Here you will find 12 crystals that contain gallium, each with its formation energy, volume per atom and net spin moment per atom as calculated in VASP at the PBE level. These results do not settle whether each crystal can be made in practice, and some of the crystals are purely hypothetical.

```
crystal     structure  formation energy (eV/atom)  volume per atom (Å³)  net moment per atom (μB)
Cr9GaSiGe        Pmm2                       -0.16                 11.87                      0.00
Ga6Co7Ge2       Fd-3m                       -0.21                 12.61                      0.04
Ta2GaNi3     P6_3/mmc                       -0.31                 13.47                      0.00
MnGaPtOs        F-43m                       -0.17                 14.32                      1.00
Sc4Ga6Ni7       Im-3m                       -0.59                 14.70                      0.00
V2Mn3Ga6         Pmmn                       -0.08                 14.74                      0.63
Zr2Mn3Ga     P6_3/mmc                       -0.29                 14.86                      0.00
Lu3Ga10Ni          Cm                       -0.44                 18.25                      0.00
Na2Mg2GaNi       Fmmm                        0.09                 21.24                      0.00
Sr2Ga3Co     P6_3/mmc                       -0.28                 21.76                      0.11
Lu6GaNi2         Immm                       -0.41                 22.74                      0.00
Ca3Mn2Ga2        Pbcm                       -0.09                 23.81                      0.94
```

Ca3Mn2Ga2 has the largest volume per atom in the table, at 23.81 Å³, and Cr9GaSiGe the smallest, at 11.87 Å³. In this table, the net spin moment per atom and the volume per atom show no clear relation.